### Computed volume per atom, density and effective electron mass for crystals of space group P1 that contain oxygen

Listed below are 12 crystals of space group P1 that contain oxygen with their volume per atom, density and effective electron mass, all calculated with PBEsol using the unnamed code.

```
crystal        volume per atom (Å³)  density (g/cm³)  electron mass (mₑ)
Al2GaInS5O                   18.749            3.674                 0.2
AlInSO2                      16.194            4.222                 0.2
Sc2AlGa4InO12                11.422            5.107                 0.3
Y5In3O12                     13.196            6.172                 0.4
Sc7Ga5Ge6O30                 11.985            4.558                 0.4
KNaLi6Pb2O8                  11.960            4.984                 0.4
Ag2H6SeSO10                  11.509            3.555                 0.6
HfSi4Ge3O16                  16.544            3.198                 0.7
Si3GeO8                      17.632            2.236                 0.7
Si3SnO8                      18.918            2.421                 0.9
TaNb3O10                     11.992            6.129                 1.3
Y2TaNbO8                     11.732            6.837                 1.5
```

No clear trend links the density to the effective electron mass here. Although Y5In3O12 and TaNb3O10 are close in density (6.172 g/cm³ against 6.129 g/cm³), their effective electron masses are 0.4 mₑ and 1.3 mₑ. Averaged over the 4 crystals that contain indium, the effective electron mass is 0.3 mₑ. The remaining crystals average 0.8 mₑ.